## Computed maximum zone-centre phonon frequency without LO shift and minimum optical phonon frequency for crystals that contain tantalum

With PBE in Quantum ESPRESSO 7.5, the maximum zone-centre phonon frequency without LO shift and minimum optical phonon frequency were calculated for 10 crystals that contain tantalum. The table collects the results. The mean atomic mass is not a result of the calculations. It follows directly from the chemical formula.

| crystal | max. phonon at Γ, no LO shift (cm⁻¹) | mean atomic mass (u) | min. optical phonon at Γ (cm⁻¹) |
|---|---|---|---|
| ScTaO4 (P-4m2) | 664.44 | 48.3 | −136 |
| ScTaO4 (Cmmm) | 793.11 | 48.3 | −53 |
| TaInO4 (Cmmm) | 770.07 | 60.0 | −40 |
| NaTaO3 (Pnma) | 917.98 | 50.4 | 56 |
| TaSiC2 (P6_3mc) | 712.13 | 58.3 | 56 |
| TaCrO4 (Cmmm) | 767.37 | 49.5 | 72 |
| SrTaO3 (cubic perovskite) | 610.44 | 63.3 | 81 |
| TaCd3 (Cu3Au type) | 161.83 | 129.5 | 103 |
| TaNbCN (P4/mmm) | 545.33 | 75.0 | 119 |
| TaSi2 (I4/mmm) | 338.52 | 79.0 | 261 |

Of all entries, TaSi2 has the highest minimum optical phonon frequency (261 cm⁻¹) and ScTaO4 (P-4m2) the lowest (−136 cm⁻¹). Sorting by minimum optical phonon frequency brings out a trend: the mean atomic mass is mostly higher where the minimum optical phonon frequency is higher, even if not in every case. For TaCrO4 and TaInO4 the tendency is reversed: minimum optical phonon frequency 72 cm⁻¹ against −40 cm⁻¹, mean atomic mass 49.5 u against 60.0 u, so TaCrO4 has the higher minimum optical phonon frequency but the lower mean atomic mass. A mean minimum optical phonon frequency of −3 cm⁻¹ is found for the 6 crystals that contain oxygen, and one of 135 cm⁻¹ for all others.

Phonon frequencies below zero in this table are imaginary frequencies written with a minus sign. They show that the structure is not stable in this form.